The table below gives the formation energy, mean nearest-neighbour distance and minimum direct gap of 6 crystals that contain oxygen, calculated with BLYP+D3(BJ) in SIESTA.

```
crystal	structure	formation energy (eV/atom)	mean nearest-neighbour distance (Å)	minimum direct gap (eV)
SiO2	C2	-2.649	1.640	6.05
Sr6SiGeO2	Imm2	-1.776	2.652	0.22
GaInCu2O4	P-6m2	-1.253	1.931	0.78
SiO2	I4_1/amd	-2.671	1.778	6.53
SiO2	P6_222	-2.730	1.630	5.73
Sr6GeCO2	Imm2	-1.509	2.594	0.80
```

The mean nearest-neighbour distance and the formation energy tend to rise together: crystals with a larger mean nearest-neighbour distance mostly show a higher formation energy. An exception can be seen in Sr6SiGeO2, whose mean nearest-neighbour distance (2.652 Å) is larger than that of GaInCu2O4 (1.931 Å), while its formation energy (-1.776 eV/atom) is lower than that of GaInCu2O4 (-1.253 eV/atom).